Listed: Poisson's ratio, volume per atom and density of 10 crystals of space group P1, computed with PET-MAD-S 1.6 in UPET 0.3.1.

| crystal | Poisson's ratio | volume per atom (Å³) | density (g/cm³) |
|---|---|---|---|
| Zn2Pb2SbAsP2 | 0.2909 | 26.6 | 6.28 |
| Ga3In2AsN4 | 0.2804 | 14.8 | 6.38 |
| Ga4In4As3P5 | 0.2673 | 23.8 | 4.87 |
| Zn2Sn2SbAsP2 | 0.2613 | 25.3 | 5.15 |
| Zn2Ge2SbAsP2 | 0.2517 | 22.5 | 4.93 |
| Zn2Si2SbAsP2 | 0.2389 | 21.5 | 4.31 |
| Be2SiSnSb2As2 | 0.2290 | 23.2 | 4.98 |
| Ga2InB3As2P4 | 0.2262 | 17.2 | 4.50 |
| Li2AsPSe4 | 0.2113 | 22.3 | 4.05 |
| Si5C7 | 0.2034 | 9.3 | 3.34 |

- The highest Poisson's ratio is found for Zn2Pb2SbAsP2 (0.2909), the lowest for Si5C7 (0.2034).
- A tendency is seen: as the density rises, the Poisson's ratio mostly rises with it.
- Against this trend, the Poisson's ratio of Be2SiSnSb2As2 (0.2290) is lower than that of Ga4In4As3P5 (0.2673), even though the density of Be2SiSnSb2As2 (4.98 g/cm³) is higher than that of Ga4In4As3P5 (4.87 g/cm³).